Formation energy, mean nearest-neighbour distance and density across a set of crystals of space group P4/mmm that contain sulfur

We calculated the formation energy, mean nearest-neighbour distance and density of 9 crystals of space group P4/mmm that contain sulfur with PET-OMat-S, using UPET 0.3.1. The results are shown in the table below.

```
crystal     formation energy (eV/atom)  mean nearest-neighbour distance (Å)  density (g/cm³)
Ge2SeS                           −0.19                               2.7806              4.9
InTlSeS                          −0.32                               2.8647              7.0
SrTi2PbS6                        −1.14                               2.5849              4.4
Pb2SeS                           −0.55                               3.0576              7.6
SnPb3Te2S2                       −0.36                               3.1219              7.1
Hg4TeSe2S                         0.00                               2.7705              9.2
Sn2SeS                           −0.42                               2.9762              5.5
ZnCoSn2S4                        −0.16                               2.3730              4.1
RbLaSn2S6                        −0.84                               2.7253              4.2
```

The mean nearest-neighbour distance spans a range from 2.3730 Å for ZnCoSn2S4 up to 3.1219 Å for SnPb3Te2S2. These are the smallest and largest values in the table. In this table, a higher density mostly comes with a larger mean nearest-neighbour distance. We should read this as a tendency, since not every pair of crystals follows it. We can see an exception when we compare Hg4TeSe2S with Sn2SeS. Hg4TeSe2S has the higher density (9.2 g/cm³ against 5.5 g/cm³), and yet its mean nearest-neighbour distance of 2.7705 Å is smaller than the 2.9762 Å of Sn2SeS. A simple series shows a clear trend. In Ge2SeS 2.7806 Å, Sn2SeS 2.9762 Å, Pb2SeS 3.0576 Å, one element is replaced by the next one down its group, and each replacement raises the mean nearest-neighbour distance.